Table of band gap, Fermi velocity, density of states near the Fermi level and mean nearest-neighbour distance for crystals of space group R-3m that contain sulfur

The following table gives the band gap, Fermi velocity, density of states near the Fermi level and mean nearest-neighbour distance for 8 crystals of space group R-3m that contain sulfur. The values are results of PBE calculations run in SIESTA 5.4.2.

| crystal | band gap (eV) | mean Fermi velocity (×10⁵ m/s) | DOS within 0.2 eV of the Fermi level (states/eV per atom) | mean nearest-neighbour distance (Å) |
|---|---|---|---|---|
| Cd2TeS | 0.0 | 4.9 | 0.24 | 2.845 |
| Hg2TeS | 0.0 | 5.2 | 0.50 | 2.845 |
| AuSbS2 | 0.0 | 6.1 | 0.26 | 2.758 |
| Co2SO | 0.0 | 1.0 | 1.88 | 2.211 |
| Zn2SeS | 0.0 | 3.6 | 0.17 | 2.617 |
| HgSbS2 | 0.0 | 6.6 | 0.49 | 2.843 |
| Cu2SO | 0.0 | 4.7 | 0.53 | 2.239 |
| NaVS2 | 0.0 | 0.8 | 1.08 | 2.565 |

The Fermi velocity and the mean nearest-neighbour distance show a broad tendency to go together. Crystals with a higher Fermi velocity mostly also have a larger mean nearest-neighbour distance. A counterexample is provided by AuSbS2 and Cd2TeS. The former has the higher Fermi velocity, 6.1 ×10⁵ m/s as opposed to 4.9 ×10⁵ m/s, but the smaller mean nearest-neighbour distance, 2.758 Å as opposed to 2.845 Å.